## Calculated minimum direct gap and effective electron mass: crystals that contain tellurium

This table gives calculated values of the minimum direct gap and effective electron mass for 14 crystals that contain tellurium. All values come from PBEsol calculations run in GPAW 26.7.0. Note the two steps: the structures were relaxed with r2SCAN, and the properties were calculated afterwards with a different method.

| crystal | minimum direct gap (eV) | electron mass (mₑ) |
|---|---|---|
| BeTeO4 (I-4) | 3.3 | 0.629 |
| K2Te (antifluorite) | 1.9 | 0.270 |
| CaMg2CdTe4 (Cm) | 1.7 | 0.163 |
| TaAu3Te2S2 (Cmm2) | 1.2 | 0.239 |
| ZnAlSbTe (R3m) | 1.1 | 0.099 |
| K5NaTe3 (P-62m) | 1.1 | 0.236 |
| ZnTeO4 (P2/c) | 1.1 | 0.215 |
| ZnHgSnTe3 (Cm) | 1.0 | 0.376 |
| ZnGaInTe4 (I-4) | 0.9 | 0.094 |
| ZnBeHgTe3 (Cm) | 0.8 | 0.081 |
| Zn7HgTe7Se (Pm) | 0.5 | 0.073 |
| Zn2TeSe (P3m1) | 0.4 | 0.081 |
| MgCd3Te2Se2 (P3m1) | 0.4 | 0.076 |
| Zn3Te2Se (C222) | 0.4 | 0.048 |

Of all crystals in the table, BeTeO4 has the largest effective electron mass (0.629 mₑ), and Zn3Te2Se has the smallest effective electron mass (0.048 mₑ). If you compare the effective electron mass and the minimum direct gap column, you will see that a larger effective electron mass mostly goes with a larger minimum direct gap. Not every pair fits. Take ZnHgSnTe3 (effective electron mass 0.376 mₑ, minimum direct gap 1.0 eV) and CaMg2CdTe4 (effective electron mass 0.163 mₑ, minimum direct gap 1.7 eV): ZnHgSnTe3 has the larger effective electron mass, yet its minimum direct gap is smaller. Among the crystals in the table, 4 contain selenium. Their mean effective electron mass is 0.070 mₑ, compared with 0.240 mₑ for all others.